Listed below are the band gaps of 10 crystals that contain phosphorus. The values were calculated with VASP at the TASK level. Structural relaxation was performed separately, using PBEsol, before the properties were computed. The mean atomic mass column is determined by the formula of each crystal, not by the calculations.

```
crystal            mean atomic mass (u)  band gap (eV)
Be2GeSnP4 (I-4)                   41.66            1.3
B3AsP2 (Pmm2)                     28.22            1.4
CsNa2P (Heusler)                  52.47            2.5
Co3P4 (Immm)                      42.96            0.0
Mn3P4 (Immm)                      41.24            0.0
Al2GaInP4 (R3m)                   45.30            2.0
AlGaAsP (Pmm2)                    50.65            2.1
ZnBeGeSnP4 (I-4)                  48.70            1.4
Al3In2As4P (Imm2)                 64.12            2.3
Al3As2P (I-4m2)                   43.63            2.4
```

In most cases, the mean atomic mass is higher where the band gap is larger. An exception is provided by B3AsP2 and Co3P4: B3AsP2 has the larger band gap (1.4 eV against 0.0 eV), yet its mean atomic mass is lower (28.22 u against 42.96 u). For the 4 crystals that contain aluminium, the band gap averages 2.2 eV, against 1.1 eV for all other entries.